Table of change in volume per atom and distance to the site's neighbours for point defects in crystals that contain iridium

The table below gives the change in volume per atom and distance to the site's neighbours of 9 point defects in crystals that contain iridium, calculated with PBE in VASP.

| crystal | crystal structure | defect | change in volume (%) | mean distance to neighbours (Å) |
|---|---|---|---|---|
| CoIr | P4/nmm | 6.25% Mn | −0.4 | 2.7002 |
| Ti3Ir | Pm-3n | Hg-doped, cell of 32 atoms | 1.4 | 2.8918 |
| Co3IrSi4 | R3 | 6.25% Ge | 0.8 | 2.6467 |
| CaLiIrH6 | F-43m | Na-doped, cell of 36 atoms | 2.1 | 2.5575 |
| Co8Ni3Ir3 | P3m1 | 4.17% Fe | 0.1 | 2.5427 |
| Ni2PtIrSi4 | Pm | 25% Pd, −1% biaxial strain in the (100) plane | 1.7 | 2.6425 |
| PtIr3 | Cmmm | Zn-doped, cell of 32 atoms | −0.4 | 2.7335 |
| CuIrMo6 | P4/mmm | 8.33% W | 0.2 | 2.7946 |
| Co3Ir | P6_3/mmc | Cu-doped, cell of 24 atoms | −0.5 | 2.5493 |

Within this set of crystals, the distance to the site's neighbours cannot be read off from the change in volume per atom. The 4 crystals that contain cobalt have a mean change in volume per atom of 0.0 %, against 1.0 % for the rest.